### Band gap, ionisation energy and electron affinity for a set of films with (100) faces

Below are 7 films with (100) faces with their band gap, ionisation energy and electron affinity. The values come from PBEsol calculations run in CP2K 2026.2. The crystal structures were relaxed beforehand with PBE.

| crystal | crystal structure | film | band gap (eV) | ionisation energy (eV) | electron affinity (eV) |
|---|---|---|---|---|---|
| Cs2Se3(100) | Cmc2_1 | 8.1 Å | 1.052 | 4.3 | 3.295 |
| BaSrZrHfO6(100) | I-4 | 5.9 Å | 3.589 | 5.0 | 1.399 |
| ZrO2(100) | P4_2/nmc | 3.6 Å | 3.608 | 6.3 | 2.672 |
| TaVO5(100) | Pmn2_1 | 5.6 Å | 1.507 | 6.5 | 5.041 |
| SrBr2(100) | Pnma | 11.5 Å | 4.194 | 7.1 | 2.894 |
| MgNiF4(100) | Cmmm | 9.9 Å | 0.340 | 7.3 | 6.911 |
| ZrHfO4(100) | P2_1 | 10.2 Å | 3.484 | 7.3 | 3.857 |

There is a broad trend in the table. A larger band gap tends to go with a smaller electron affinity, though not in every case. Not every crystal fits. SrBr2(100) has the larger band gap (4.194 eV, against 3.589 eV for BaSrZrHfO6(100)) but the larger electron affinity (2.894 eV, against 1.399 eV). Taken as a group, the 3 crystals that contain zirconium have a mean band gap of 3.560 eV. The remaining crystals have a mean of 1.773 eV.